For this table we calculated the band gap and effective hole mass of 14 crystals that contain indium, using LDA as implemented in Quantum ESPRESSO. Before these calculations, the crystal structures had been relaxed with PBEsol.

| crystal | structure | band gap (eV) | hole mass (mₑ) |
|---|---|---|---|
| YInN2 | P-4m2 | 0.5 | 1.0 |
| ScAl2InN4 | P3m1 | 1.7 | 0.7 |
| AlGa2InAs4 | Pm | 0.3 | 0.1 |
| LiInC | P6_3/mmc | 0.4 | 0.1 |
| NaIn2AgS4 | C2/m | 0.7 | 0.8 |
| Sc3Al2InN6 | P3m1 | 1.7 | 0.6 |
| AlIn2N3 | R3 | 0.6 | 0.3 |
| ScInO3 | Cm | 2.6 | 3.0 |
| Al3InO6 | R3 | 3.6 | 2.1 |
| ZnInPS | R3m | 0.6 | 0.2 |
| Al2Ga3InN6 | P3m1 | 0.9 | 0.6 |
| ScAl2InO6 | P-3m1 | 2.9 | 1.6 |
| Al5InAs6 | P3m1 | 0.9 | 0.2 |
| Y3Al2InN6 | P3m1 | 1.2 | 0.5 |

Crystals with a larger effective hole mass tend to have a larger band gap as well, though not in every case. One exception is YInN2. Its effective hole mass is larger than that of Y3Al2InN6 (1.0 mₑ against 0.5 mₑ), yet its band gap is smaller (0.5 eV against 1.2 eV). Among the crystals in the table, Al3InO6 has the largest band gap at 3.6 eV, and AlGa2InAs4 has the smallest at 0.3 eV.